This table collects calculated values of mean nearest-neighbour distance, maximum zone-centre phonon frequency without LO shift and minimum optical phonon frequency for 10 crystals that contain arsenic. The calculations used PBEsol as implemented in VASP.

| crystal | structure | mean nearest-neighbour distance (Å) | max. phonon at Γ, no LO shift (cm⁻¹) | min. optical phonon at Γ (cm⁻¹) |
|---|---|---|---|---|
| ScAsO4 | I4_1/amd | 1.78 | 883.7 | 82.7 |
| In5AsP2N2 | I-4m2 | 2.36 | 431.2 | 37.9 |
| AlGaAsP | Pmc2_1 | 2.38 | 429.6 | 68.8 |
| Al2AsP | Cm | 2.39 | 428.2 | 74.9 |
| Al3In2AsP4 | Imm2 | 2.41 | 434.2 | 59.1 |
| Al6Sb2AsP3 | P3m1 | 2.43 | 441.8 | 37.3 |
| Tl2SnAs2S6 | P-3 | 2.45 | 384.4 | 34.1 |
| GaSbAsP | Pmm2 | 2.47 | 314.5 | 36.0 |
| GaSbAs2 | R3m | 2.52 | 267.8 | 21.4 |
| Mg6BiAs3 | R-3m | 2.68 | 329.6 | -56.1 |

Among these crystals, Mg6BiAs3 reaches the largest mean nearest-neighbour distance. The crystal with the smallest mean nearest-neighbour distance is ScAsO4. The mean nearest-neighbour distance mostly falls as the minimum optical phonon frequency rises. Al2AsP and In5AsP2N2 form an exception. The minimum optical phonon frequency of Al2AsP (74.9 cm⁻¹) is higher than that of In5AsP2N2 (37.9 cm⁻¹). Even so, the mean nearest-neighbour distance of Al2AsP (2.39 Å) is larger than that of In5AsP2N2 (2.36 Å). Negative entries in the phonon table are to be read as imaginary frequencies. An imaginary frequency indicates that the structure is unstable in the given form. Such calculations cannot establish that all of these crystals can be made. Some of them have only been described on paper.